### Point defects in crystals that contain nitrogen, calculated gap between filled and empty levels and change in volume per atom

Calculated values of gap between filled and empty levels and change in volume per atom are given below for 10 point defects in crystals that contain nitrogen. All calculations used WC and were run in SIESTA 5.4.2.

| crystal | crystal structure | defect | gap between filled and empty levels (eV) | change in volume (%) |
|---|---|---|---|---|
| Al2Ga2InN5 | R3m | 6.67% O | 0.0 | 1.15 |
| ScAl2InN4 | R-3m | 12.5% Si | 0.0 | -0.68 |
| AlGa2PN2 | Cm | 25% Hg | 0.0 | 3.82 |
| La3Si2N3O4 | Immm | 12.5% F | 0.0 | 1.49 |
| InN | zinc blende | C-doped, cell of 32 atoms | 0.0 | 0.39 |
| Si3N4 | P6_3/m | 12.5% C | 0.1 | 2.84 |
| Sr2NCl | R-3m | C-doped, +1% biaxial strain in the (0001) plane, cell of 28 atoms | 0.2 | 0.28 |
| GaN | zinc blende | Sb-doped, cell of 32 atoms | 0.7 | 3.85 |
| H4NF | P6_3mc | C-doped, cell of 36 atoms | 1.7 | 6.40 |
| NaCNO | R3m | P-doped, cell of 32 atoms | 3.4 | 6.01 |

The data suggest that the change in volume per atom is generally larger for crystals with a larger gap between filled and empty levels. Compare C-doped Sr2NCl with AlGa2PN2 with 25% Hg: gap between filled and empty levels 0.2 eV against 0.0 eV, change in volume per atom 0.28 % against 3.82 %. Here the larger gap between filled and empty levels comes with a smaller change in volume per atom, contrary to the tendency.